# Crystals that contain antimony: shear modulus, longitudinal speed of sound and elastic constant C33

For 11 crystals that contain antimony, shear modulus, longitudinal speed of sound and elastic constant C33 were calculated with PBE using GPAW and are tabulated below.

| crystal | structure | shear modulus (GPa) | longitudinal speed of sound (km/s) | C33 (GPa) |
|---|---|---|---|---|
| BaCd2Sb2 | P-3m1 | 17 | 3.1 | 56.6 |
| AlIn2Sb3 | I-4m2 | 22 | 3.7 | 58.4 |
| GaAlSb2 | P-4m2 | 29 | 4.3 | 75.7 |
| Ga2InSb3 | P6_3mc | 23 | 3.7 | 91.5 |
| Al3SbAs2 | I-4m2 | 35 | 5.3 | 92.0 |
| Ga3SbP2 | I-4m2 | 40 | 5.1 | 103.0 |
| GaAlSb2 | P3m1 | 28 | 4.3 | 104.0 |
| AlSb | wurtzite | 28 | 4.6 | 105.1 |
| AlGaSbAs | P3m1 | 33 | 4.7 | 119.2 |
| AlBSbAs | P3m1 | 53 | 5.7 | 195.1 |
| GaB2SbAs2 | P3m1 | 64 | 5.7 | 214.1 |

Crystals with a higher elastic constant C33 mostly have a higher longitudinal speed of sound. The trend does not hold for AlSb and Al3SbAs2. AlSb has the higher elastic constant C33, 105.1 GPa against 92.0 GPa, but its longitudinal speed of sound is lower, 4.6 km/s against 5.3 km/s.